### Elemental crystals compared by Poisson's ratio and lattice thermal conductivity at 300 K

PBEsol calculations in VASP gave the Poisson's ratio and lattice thermal conductivity at 300 K listed here for 6 elemental crystals.

```
crystal,Poisson's ratio,lattice thermal conductivity at 300 K (W/(m K))
C (P6_3/mmc),0.0765,1831
C (diamond),0.0798,2359
Ge (diamond),0.2125,52
Ge (P6_3/mmc),0.2146,42
Sn (diamond),0.2763,18
Sn (P6_3/mmc),0.2764,15
```

Sn (P6_3/mmc) has the highest Poisson's ratio in the table, 0.2764, and C (P6_3/mmc) the lowest, 0.0765. In most pairs of crystals, the one with the higher lattice thermal conductivity at 300 K has the lower Poisson's ratio. The trend fails for C (diamond) against C (P6_3/mmc). With the higher lattice thermal conductivity at 300 K (2359 W/(m K) against 1831 W/(m K)), C (diamond) has the higher Poisson's ratio (0.0798 against 0.0765).